# Table of band gaps for crystals that contain aluminium

7 crystals that contain aluminium listed. Their band gaps were calculated with WC, run in FLEUR. Before these runs, all structures were relaxed with r2SCAN. Mean atomic mass here is a formula value, not an output of the runs.

```json
[
  {"crystal": "Al2RhRu", "structure": "Heusler", "mean atomic mass (u)": 64, "band gap (eV)": 0.0},
  {"crystal": "AlIn2N3", "structure": "P3m1", "mean atomic mass (u)": 50, "band gap (eV)": 0.3},
  {"crystal": "Sc2AlInN4", "structure": "P2/m", "mean atomic mass (u)": 36, "band gap (eV)": 1.3},
  {"crystal": "Al3Mo3SiGe2", "structure": "C2", "mean atomic mass (u)": 60, "band gap (eV)": 0.0},
  {"crystal": "AlH2F", "structure": "P4/mmm", "mean atomic mass (u)": 12, "band gap (eV)": 2.1},
  {"crystal": "LaAlO3", "structure": "R-3c", "mean atomic mass (u)": 43, "band gap (eV)": 3.8},
  {"crystal": "Zr2Al", "structure": "P6_3/mmc", "mean atomic mass (u)": 70, "band gap (eV)": 0.0}
]
```

Crystals with a higher mean atomic mass mostly have a smaller band gap. Not without exceptions. Compare LaAlO3 and Sc2AlInN4. LaAlO3 has the higher mean atomic mass, 43 u against 36 u. But its band gap is larger, 3.8 eV against 1.3 eV.

WC usually gives band gaps smaller than measured.